Calculated band gap, effective electron mass and effective hole mass of crystals that contain oxygen

Below are band gap, effective electron mass and effective hole mass of 10 crystals that contain oxygen, calculated with LDA (VWN) using FLEUR. The crystal structures were relaxed beforehand with PBEsol. Mean atomic masses come straight from the formulas, not from the calculations.

```
crystal    structure  mean atomic mass (u)  band gap (eV)  electron mass (mₑ)  hole mass (mₑ)
AlBi3O6           R3                    75           2.17               1.263             1.6
YAlO3           P3m1                    33           2.86               0.386             1.3
ScAlO3      P6_3/mmc                    24           2.72               0.738             0.8
AgAu3O2         R-3m                   122           0.76               0.760             0.3
BaHfAl2O6     P4/mmm                    47           2.04               0.526             2.2
MgGeO2          R-3m                    32           0.97               0.516             0.5
La2GaInO6        R-3                    56           3.28               0.529             1.5
GeTeO4          Cmmm                    44           0.45               0.848             0.6
NaScO2      I4_1/amd                    25           3.42               0.734             1.3
Na3AuO         Pm-3m                    56           1.00               0.233             0.6
```

The largest effective electron mass in the table belongs to AlBi3O6, at 1.263 mₑ, and the smallest to Na3AuO, at 0.233 mₑ. Across these crystals, knowing the mean atomic mass says little about the effective electron mass.